Computed outward shift of the neighbours and maximum shift of a host atom: point defects in crystals that contain tin

For 9 point defects in crystals that contain tin, outward shift of the neighbours and maximum shift of a host atom were calculated with PBE in the unnamed code and are tabulated below.

| crystal | crystal structure | defect | mean outward shift of neighbours (Å) | max. shift of a host atom (Å) |
|---|---|---|---|---|
| Cd2SnSe3 | P-3m1 | Cd vacancy, cell of 23 atoms | 0.125 | 0.18 |
| Si5Ge3Sn6 | Cm | Sn-on-Si antisite (next to 2 Si and 2 Sn), cell of 28 atoms | 0.182 | 0.20 |
| Sn6As3I2Cl | C2/m | Sn-on-I antisite, cell of 36 atoms | −0.195 | 0.50 |
| Si7SnC8 | Pm | C vacancy (site 6 of 8), cell of 31 atoms | 0.010 | 0.21 |
| Ge7Sn | Amm2 | Ge vacancy (site 3 of 5), cell of 31 atoms | −0.600 | 2.16 |
| Si3Ge3Sn2 | Pm | Sn-on-Si antisite (next to 1 Ge and 3 Sn), cell of 32 atoms | 0.177 | 0.18 |
| Cu2HgSnSe4 | I-42m | Sn-on-Se antisite, cell of 32 atoms | 0.118 | 0.46 |
| Si2SnC | R3m | Si vacancy (next to 1 C), cell of 27 atoms | −0.148 | 0.51 |
| Ti5SnN6 | C2/m | N vacancy (next to 2 Sn and 4 Ti), cell of 23 atoms | −0.025 | 0.19 |

Broadly, a crystal with a larger outward shift of the neighbours has a smaller maximum shift of a host atom. This does not hold for the Sn-on-Si antisite in Si5Ge3Sn6 and the Cd vacancy in Cd2SnSe3. Although the Sn-on-Si antisite in Si5Ge3Sn6 has the larger outward shift of the neighbours (0.182 Å against 0.125 Å), its maximum shift of a host atom of 0.20 Å is larger than the 0.18 Å of the Cd vacancy in Cd2SnSe3.